Maximum atomic spin moment and degree of spin polarisation near the Fermi level of crystals that contain platinum: calculated values

This table contains 7 crystals that contain platinum. Their maximum atomic spin moment and degree of spin polarisation near the Fermi level were computed in VASP 6.6.1 with MS2. Relaxation of the crystal structures was carried out earlier with PBE. The values of mean atomic mass were obtained from the formula, not from the calculations.

```
crystal      structure  max. spin moment of an atom (μB)  mean atomic mass (u)  degree of spin polarisation (%)
CoNi2PtB2         Fmm2                               1.3                  65.5                              8.4
FeNi3Pt           I4mm                               2.9                  85.4                             53.5
Fe2Ni5Pt          Pmmm                               3.2                  75.0                             52.5
FePt2            P-3m1                               3.2                 148.7                             35.1
FeCoNi3Pt3       P-4m2                               3.2                 109.5                             40.4
CrFeNi3Pt3       P-4m2                               3.3                 108.6                             29.4
FePt3       Cu3Au type                               3.4                 160.3                             23.5
```

Crystals with a larger maximum atomic spin moment tend to have a higher mean atomic mass as well. One exception is given by CrFeNi3Pt3, whose maximum atomic spin moment (3.3 μB) is larger than that of FePt2 (3.2 μB) while its mean atomic mass (108.6 u) is lower than that of FePt2 (148.7 u).